The table lists the electron affinity, surface energy and mean nearest-neighbour distance of 13 films with (001) faces, calculated with r2SCAN in VASP 6.6.1.

```json
[
  {"crystal": "GaAs(001)", "crystal structure": "Pa-3", "film": "6.9 Å", "electron affinity (eV)": 3.9, "surface energy (J/m²)": 0.29, "mean nearest-neighbour distance (Å)": 2.42},
  {"crystal": "KNaTe(001)", "crystal structure": "Pnma", "film": "18.5 Å", "electron affinity (eV)": 1.2, "surface energy (J/m²)": 0.32, "mean nearest-neighbour distance (Å)": 3.21},
  {"crystal": "InAs(001)", "crystal structure": "Pa-3", "film": "3.8 Å", "electron affinity (eV)": 3.6, "surface energy (J/m²)": 0.32, "mean nearest-neighbour distance (Å)": 2.59},
  {"crystal": "AlAs(001)", "crystal structure": "Pa-3", "film": "3.5 Å", "electron affinity (eV)": 3.7, "surface energy (J/m²)": 0.44, "mean nearest-neighbour distance (Å)": 2.39},
  {"crystal": "MgS(001)", "crystal structure": "rock salt", "film": "10.4 Å", "electron affinity (eV)": 2.2, "surface energy (J/m²)": 0.49, "mean nearest-neighbour distance (Å)": 2.55},
  {"crystal": "Ba2PdO3(001)", "crystal structure": "Immm", "film": "19.8 Å", "electron affinity (eV)": 2.1, "surface energy (J/m²)": 0.50, "mean nearest-neighbour distance (Å)": 2.26},
  {"crystal": "HfTiO4(001)", "crystal structure": "C2/m", "film": "12.9 Å", "electron affinity (eV)": 3.4, "surface energy (J/m²)": 0.68, "mean nearest-neighbour distance (Å)": 1.90},
  {"crystal": "AlSiP3(001)", "crystal structure": "Pnma", "film": "12.1 Å", "electron affinity (eV)": 4.7, "surface energy (J/m²)": 0.75, "mean nearest-neighbour distance (Å)": 2.24},
  {"crystal": "YVO4(001)", "crystal structure": "I4_1/a", "film": "11.1 Å", "electron affinity (eV)": 4.5, "surface energy (J/m²)": 0.84, "mean nearest-neighbour distance (Å)": 1.82},
  {"crystal": "TiO2(001)", "crystal structure": "Pnma", "film": "9.0 Å", "electron affinity (eV)": 3.9, "surface energy (J/m²)": 0.86, "mean nearest-neighbour distance (Å)": 1.85},
  {"crystal": "CaTiO3(001)", "crystal structure": "Pnma", "film": "10.7 Å", "electron affinity (eV)": 3.3, "surface energy (J/m²)": 1.16, "mean nearest-neighbour distance (Å)": 1.96},
  {"crystal": "ZrO2(001)", "crystal structure": "P2_1/c", "film": "5.2 Å", "electron affinity (eV)": 3.0, "surface energy (J/m²)": 1.37, "mean nearest-neighbour distance (Å)": 1.99},
  {"crystal": "AlN(001)", "crystal structure": "rock salt", "film": "14.2 Å", "electron affinity (eV)": 1.0, "surface energy (J/m²)": 1.55, "mean nearest-neighbour distance (Å)": 2.01}
]
```

A higher surface energy is, for the most part, accompanied by a smaller mean nearest-neighbour distance. Compare AlN(001) and YVO4(001): the first has the higher surface energy, 1.55 J/m² against 0.84 J/m², but its mean nearest-neighbour distance is larger, 2.01 Å against 1.82 Å.

The tendency also fails for ZrO2(001) and HfTiO4(001). Of the two, ZrO2(001) has the higher surface energy, at 1.37 J/m² against 0.68 J/m², while its mean nearest-neighbour distance (1.99 Å) is larger than that of HfTiO4(001) (1.90 Å). The largest mean nearest-neighbour distance in the table belongs to KNaTe(001), the smallest mean nearest-neighbour distance to YVO4(001).